### Computed Debye temperature and basal-plane thermal expansion coefficient at 300 K for crystals of space group P-3m1

We calculated the Debye temperature and basal-plane thermal expansion coefficient at 300 K of 13 crystals of space group P-3m1 with PBEsol, using VASP, and the results are given below.

```
crystal   elastic Debye temperature (K)  basal-plane thermal expansion coefficient at 300 K (×10⁻⁶/K)
CaMg2Bi2                         219.14                                                          13.6
BaCd2As2                         234.79                                                          12.0
CuPdSb2                          236.71                                                          13.9
Mg3Sb2                           243.29                                                          16.3
In3Pd2                           272.12                                                          15.1
CaZn2P2                          425.43                                                          10.8
SrAl2Si2                         425.69                                                           8.7
Si3Ge                            518.26                                                           2.7
TiAl                             530.66                                                           8.8
HfTaN2                           560.83                                                           9.3
AlIn2N3                          588.49                                                          10.8
Hf2TiC3                          610.29                                                           5.7
CaMg2N2                          714.47                                                           8.4
```

A larger basal-plane thermal expansion coefficient at 300 K tended to go with a lower Debye temperature. AlIn2N3 and SrAl2Si2 went against this. AlIn2N3 had the larger basal-plane thermal expansion coefficient at 300 K, 10.8 ×10⁻⁶/K against 8.7 ×10⁻⁶/K, but its Debye temperature, 588.49 K, was higher than the 425.69 K of SrAl2Si2. For Debye temperature, the extremes were CaMg2N2 at 714.47 K and CaMg2Bi2 at 219.14 K. Taken as a group, the 3 crystals that contain nitrogen averaged 621.26 K in Debye temperature, the remaining ones 371.64 K.